**Data for point defects in crystals that contain bismuth: defect formation energy and maximum gap near the Fermi level**

For each of 19 point defects in crystals that contain bismuth, the table gives the defect formation energy and maximum gap near the Fermi level as calculated with r2SCAN in VASP.

```
crystal	crystal structure	defect	defect formation energy (eV)	max. gap near the Fermi level (eV)
ScAl2BiO6	R3	Sc vacancy, cell of 39 atoms	11.35	3.2
Mg2BiSb3O12	Cmm2	Mg vacancy (site 1 of 2), cell of 35 atoms	10.77	0.6
BiSbSe3	–	Bi vacancy, sheet, cell of 34 atoms	2.81	1.1
LaBi2ClO4	P4/mmm	Cl interstitial, cell of 33 atoms	2.75	1.3
PbBi2Te4	–	Bi vacancy, sheet, cell of 27 atoms	2.20	1.2
BiSb3Te2Se4	–	Sb vacancy (site 3 of 3), sheet, cell of 19 atoms	2.10	0.7
Al2In2BiP3	Pm	Bi-on-In antisite (next to 1 Bi and 3 P), cell of 32 atoms	1.94	0.5
KBiS2	R-3m	Cu interstitial, cell of 29 atoms	1.90	1.6
Na3Bi	P6_3/mmc	Bi vacancy, cell of 23 atoms	1.88	0.7
SiBiTe3	–	Si-on-Bi antisite, sheet, cell of 30 atoms	1.58	0.8
Bi3SbTe6	–	Te vacancy (site 5 of 6), sheet, cell of 19 atoms	1.55	0.5
BiSbS3	–	Sb-on-S antisite (next to 1 Bi and 2 Sb), sheet, cell of 20 atoms	1.41	0.9
BiSbTe2Se	–	Te vacancy (site 4 of 4), sheet, cell of 19 atoms	1.31	0.4
CaZnBiF	P4/nmm	H interstitial, cell of 33 atoms	0.80	0.5
MoBiF6	R-3	Bi-on-Mo antisite, cell of 32 atoms	0.31	2.3
BiSbO4	C2/c	Sb-on-Bi antisite, cell of 36 atoms	-0.08	3.1
BiVO4	I4_1/a	V interstitial, cell of 25 atoms	-0.24	1.1
Bi4Sb2Te9	–	Bi-on-Sb antisite, sheet, cell of 30 atoms	-0.34	1.0
SrBi2O6	P-31m	H interstitial, cell of 28 atoms	-0.71	1.6
```

The maximum gap near the Fermi level is largest for the Sc vacancy in ScAl2BiO6 and smallest for the Te vacancy in BiSbTe2Se, at 3.2 eV and 0.4 eV respectively. Within this set, the defect formation energy gives no useful indication of the maximum gap near the Fermi level. Crystals that contain oxygen (6 in the table) average 1.8 eV in maximum gap near the Fermi level, against 0.9 eV for the others. Defects: neutral. Reference for exchanged atoms: the pure elements.